This table holds calculated values of effective electron mass and volume per atom for 8 crystals of space group Imm2 that contain oxygen. The calculations used LDA and were run in CP2K 2026.2. The mean atomic mass column is computed from the chemical formula alone.

| crystal | electron mass (mₑ) | mean atomic mass (u) | volume per atom (Å³) |
|---|---|---|---|
| ZnCdSn2O4 | 0.799 | 59.9 | 15.97 |
| CsK3Ag4O4 | 0.542 | 62.1 | 21.77 |
| Cs3KAg4O4 | 0.430 | 77.8 | 24.17 |
| Ge2N2O | 0.358 | 37.9 | 13.26 |
| ScPb2SbO6 | 0.351 | 67.7 | 13.25 |
| ZrSiGeSnO8 | 0.335 | 36.6 | 10.24 |
| SiGeSn2O8 | 0.251 | 38.8 | 10.04 |
| Mg4Cd3O7 | 0.227 | 39.0 | 13.35 |

In most pairs of crystals, the one with the larger effective electron mass also has the larger volume per atom. Compare ZnCdSn2O4 and Cs3KAg4O4: the effective electron mass is 0.799 mₑ for ZnCdSn2O4 and 0.430 mₑ for Cs3KAg4O4, while the volume per atom is 15.97 Å³ and 24.17 Å³. Against the tendency, the volume per atom of ZnCdSn2O4 is smaller. Of all entries, ZnCdSn2O4 has the largest effective electron mass, 0.799 mₑ, and Mg4Cd3O7 the smallest, 0.227 mₑ.